Crystals that contain copper: mean nearest-neighbour distance and minimum direct gap

We consider 15 crystals that contain copper. Their mean nearest-neighbour distance and minimum direct gap, given in the table, are results of rSCAN calculations carried out in GPAW 26.7.0. The mean atomic mass in the table is not a result of the calculations. It follows directly from the chemical formula. Calculations such as these cannot tell us whether every crystal listed can actually be made, and some are known only on paper.

| crystal | mean atomic mass (u) | mean nearest-neighbour distance (Å) | minimum direct gap (eV) |
|---|---|---|---|
| AlGaCu2O4 (P-3m1) | 35.97 | 1.89 | 2.524 |
| ScGaCu2O4 (P-3m1) | 38.22 | 1.90 | 1.992 |
| NbCu3Se4 (P-43m) | 74.93 | 2.45 | 1.980 |
| TaCu3Te4 (P-43m) | 110.25 | 2.61 | 1.783 |
| GaInCu2O4 (P-3m1) | 46.95 | 1.91 | 1.489 |
| SrCu2S2 (I4/mmm) | 55.77 | 2.54 | 1.470 |
| CaCu2S2 (I4/mmm) | 46.26 | 2.52 | 1.393 |
| GaCuS2 (I-42d) | 49.35 | 2.30 | 1.180 |
| CuCl (zinc blende) | 49.50 | 2.32 | 0.936 |
| Cu3SbS4 (I-43m) | 55.08 | 2.47 | 0.825 |
| Cu2O (Pn-3m) | 47.70 | 1.85 | 0.752 |
| GaCuTe2 (I-42d) | 97.12 | 2.59 | 0.734 |
| BaCu2S2 (I4/mmm) | 65.71 | 2.57 | 0.694 |
| GaCuSe2 (I-42d) | 72.80 | 2.42 | 0.539 |
| Cu2PbS2 (I4/mmm) | 79.68 | 2.54 | 0.387 |

Among these crystals, TaCu3Te4 has the largest mean nearest-neighbour distance and Cu2O the smallest. A higher mean atomic mass is generally accompanied by a larger mean nearest-neighbour distance in this table. Consider, as a counterexample, CuCl and CaCu2S2. The mean atomic mass is 49.50 u for CuCl and 46.26 u for CaCu2S2, whereas the mean nearest-neighbour distance is 2.32 Å and 2.52 Å, so the mean nearest-neighbour distance of CuCl is smaller despite its higher mean atomic mass. Although the mean atomic mass of GaInCu2O4, 46.95 u, is close to that of CaCu2S2, 46.26 u, their mean nearest-neighbour distances differ clearly: 1.91 Å against 2.52 Å.